# Results for point defects in crystals that contain arsenic: maximum shift of a host atom and defect formation energy

For 11 point defects in crystals that contain arsenic we compute the maximum shift of a host atom and defect formation energy with SevenNet-0 in SevenNet. The table gives the values.

| crystal | crystal structure | defect | max. shift of a host atom (Å) | defect formation energy (eV) |
|---|---|---|---|---|
| SrPd2As2 | I4/mmm | Pd vacancy, cell of 24 atoms | 0.089 | 0.742 |
| Ta2Nb4AsP5 | Cm | As interstitial, cell of 37 atoms | 1.840 | 2.697 |
| InAs | zinc blende | In vacancy, cell of 31 atoms | 0.323 | 1.261 |
| In5As4P | R3m | Cu interstitial, cell of 31 atoms | 0.092 | 1.060 |
| AlInAsP | P3m1 | P interstitial, cell of 37 atoms | 1.287 | 1.444 |
| Al2AsP | R3m | P-on-As antisite, +4.5% biaxial strain in the (0001) plane, cell of 28 atoms | 0.084 | -0.183 |
| LiMnAs | P4/nmm | C interstitial, cell of 25 atoms | 0.557 | 0.982 |
| Al3AsP2 | C222 | As-on-Al antisite (next to 2 As and 2 P), cell of 24 atoms | 0.108 | 1.563 |
| BaTi2As2O | P4/mmm | Ti interstitial, cell of 25 atoms | 0.786 | 1.049 |
| AlInAs2 | P-4m2 | Li interstitial, cell of 33 atoms | 0.064 | -0.495 |
| Ti4AlAsC2 | P-6m2 | Al-on-As antisite, cell of 32 atoms | 0.139 | 0.532 |

Sorting by defect formation energy, we find that the maximum shift of a host atom mostly rises along with it. The As-on-Al antisite in Al3AsP2 departs from this tendency. Its defect formation energy is higher than that of the Ti interstitial in BaTi2As2O (1.563 eV against 1.049 eV), but its maximum shift of a host atom is smaller (0.108 Å against 0.786 Å). The As interstitial in Ta2Nb4AsP5 has the largest maximum shift of a host atom in the table (1.840 Å), and the Li interstitial in AlInAs2 has the smallest maximum shift of a host atom (0.064 Å). The protocol considers neutral defects only and references their energies to the pure elements for the exchanged atoms.